The volume per atom, shear modulus, bulk modulus and Debye temperature of crystals that contain caesium from calculations

In this section we compare 7 crystals that contain caesium. With PET-OMAD-S in UPET, we calculate their volume per atom, shear modulus, bulk modulus and Debye temperature, which the table lists.

```
crystal                    volume per atom (Å³)  shear modulus (GPa)  bulk modulus (GPa)  elastic Debye temperature (K)
CsPbI2Cl (P4/mmm)                          44.0                    7                  18                          111.6
CsPbBrCl2 (P4/mmm)                         37.1                    7                  22                          129.0
Cs2CdPbBr6 (P4/mmm)                        36.8                    9                  23                          138.7
Cs2SeBr6 (Fm-3m)                           33.8                    7                   9                          126.7
CsLi3S2 (P-3m1)                            31.2                    4                   9                          147.3
CsScSe2 (R-3m)                             28.0                   25                  42                          246.2
CsCdF3 (cubic perovskite)                  17.8                   26                  62                          272.8
```

The volume per atom and the Debye temperature mostly move in opposite directions: a larger volume per atom usually comes with a lower Debye temperature. Compared with Cs2SeBr6, CsPbBrCl2 goes against the trend. It has a larger volume per atom, 37.1 Å³ instead of 33.8 Å³, and still its Debye temperature of 129.0 K is higher than the 126.7 K of Cs2SeBr6. Averaged over the 3 crystals that contain lead, the volume per atom is 39.3 Å³. For the remaining crystals, the mean is 27.7 Å³.